Elastic constant C33, formation energy, mean nearest-neighbour distance and elastic constant C44 for crystals that contain sodium

Below are the elastic constant C33, formation energy, mean nearest-neighbour distance and elastic constant C44 of 11 crystals that contain sodium. These were computed, not measured. We used PET-OMat-S as run in UPET 0.3.1.

```
crystal               C33 (GPa)  formation energy (eV/atom)  mean nearest-neighbour distance (Å)  C44 (GPa)
Na5BrCl4 (I4/mmm)          43.9                       -1.90                               2.8338      11.89
NaAgCl2 (R-3m)             42.6                       -1.26                               2.8199       7.28
NaHgCl2 (P4/mmm)           37.8                       -1.15                               2.9361       7.17
NaLi2HfCuSe4 (P-42m)       53.0                       -1.07                               2.5863       5.33
KNaTe (P4/nmm)             27.1                       -1.01                               3.2878       9.16
NaIrS2 (P-3m1)             90.6                       -0.71                               2.5387      23.29
NaBiPI (R3m)               42.6                       -0.52                               2.9565      15.19
NaBiTe2 (P3m1)             17.9                       -0.40                               2.9750       6.23
NaGa2CuTe4 (I-42m)         49.3                       -0.37                               2.6796      10.67
NaPbSb (P4/nmm)            34.4                       -0.17                               3.2029       1.47
KNaGe7 (P3m1)              51.4                        0.04                               2.8231      13.07
```

Of all the crystals, KNaGe7 reached the highest formation energy: 0.04 eV/atom. Na5BrCl4 had the lowest formation energy: -1.90 eV/atom. In these crystals, the mean nearest-neighbour distance did not follow the formation energy in any clear way. The 3 crystals that contain chlorine had a mean formation energy of -1.44 eV/atom. The others averaged -0.53 eV/atom.